### Table: shear modulus and maximum zone-centre phonon frequency without LO shift of crystals of three elements

The table lists shear modulus and maximum zone-centre phonon frequency without LO shift for 13 crystals of three elements, calculated with SevenNet-0 in SevenNet 0.13.0.

| crystal | structure | shear modulus (GPa) | max. phonon at Γ, no LO shift (cm⁻¹) |
|---|---|---|---|
| TaAl4C4 | P-3m1 | 87.9 | 818.91 |
| Zn2SiO4 | Pbam | 53.3 | 770.36 |
| Ta5NbN6 | P-6 | 81.5 | 606.57 |
| MgZn5O6 | Cm | 40.6 | 549.19 |
| In3SbO6 | R3 | 41.5 | 547.04 |
| Zr2HfN3 | P-3m1 | 97.7 | 489.32 |
| In6PN5 | Cm | 32.5 | 471.36 |
| LiLaSb2 | P4/nmm | 21.6 | 323.35 |
| VMnNi6 | Pmm2 | 65.1 | 292.10 |
| Mg7HgTe8 | Pm | 11.8 | 258.64 |
| FeAuSe2 | R3m | 10.3 | 223.85 |
| Mg10GeBi | C2 | 7.0 | 223.37 |
| Zn3Pt3Sn2 | Pm | 18.1 | 217.05 |

TaAl4C4 has the highest maximum zone-centre phonon frequency without LO shift (818.91 cm⁻¹), Zn3Pt3Sn2 the lowest (217.05 cm⁻¹). Crystals with a higher maximum zone-centre phonon frequency without LO shift mostly have a higher shear modulus. Not every pair follows this. For Zn2SiO4 the maximum zone-centre phonon frequency without LO shift is 770.36 cm⁻¹, for Zr2HfN3 it is 489.32 cm⁻¹, yet the shear modulus of Zn2SiO4, at 53.3 GPa, is lower than the 97.7 GPa of Zr2HfN3.